The following table holds calculated values. It gives the density and mean nearest-neighbour distance for 15 crystals that contain lead. The calculations used PET-OMAD-S in UPET. The mean atomic mass is not a result of the calculations. It follows from the formula of each crystal.

```
crystal       structure  density (g/cm³)  mean atomic mass (u)  mean nearest-neighbour distance (Å)
PbBi          rock salt            10.55                208.09                                3.199
Hf2Sn2Pb3C3         R3m             9.99                125.20                                2.395
GaPb              I-4m2             9.19                138.46                                2.911
Pb3O4          P4_2/mbc             8.69                 97.94                                2.198
GePb2C              R3m             8.42                124.76                                2.412
YGaPb             P-62m             8.39                121.94                                2.882
CdPb3Te2S2         R-3m             7.86                131.67                                2.973
BaTiSnPbO6        F-43m             7.74                 60.71                                2.147
Zr2Pb3Te7        I4/mmm             7.23                141.44                                2.936
ScPbSe2          P4/mmm             7.01                102.52                                2.895
PbBr2              Pnma             6.78                122.34                                2.976
MgPb3S4           Pm-3m             6.67                 96.77                                2.888
CaTi2PbO6        P4/mmm             6.24                 43.90                                2.087
Ge7Pb              P3m1             5.97                 89.45                                2.493
Ca3Pb        Cu3Au type             4.36                 81.86                                3.532
```

No crystal in the table has a density above that of PbBi, which is 10.55 g/cm³. None has a density below that of Ca3Pb, which is 4.36 g/cm³. In most cases, the crystal with the higher density also has the higher mean atomic mass.

Pb3O4 and Zr2Pb3Te7 go against this tendency. The density of Pb3O4 is higher, at 8.69 g/cm³ against 7.23 g/cm³. Yet its mean atomic mass is lower, at 97.94 u against 141.44 u. The atoms of Zr2Pb3Te7 are heavier than those of Pb3O4. Even so, Zr2Pb3Te7 has the lower density. Its atoms take up more room: 32.49 Å³ per atom compared with 18.72 Å³. Density is mean atomic mass divided by volume per atom. The larger volume therefore accounts for the result. CdPb3Te2S2 and BaTiSnPbO6 have nearly the same density, 7.86 g/cm³ and 7.74 g/cm³. Their mean atomic mass differs clearly, with 131.67 u against 60.71 u.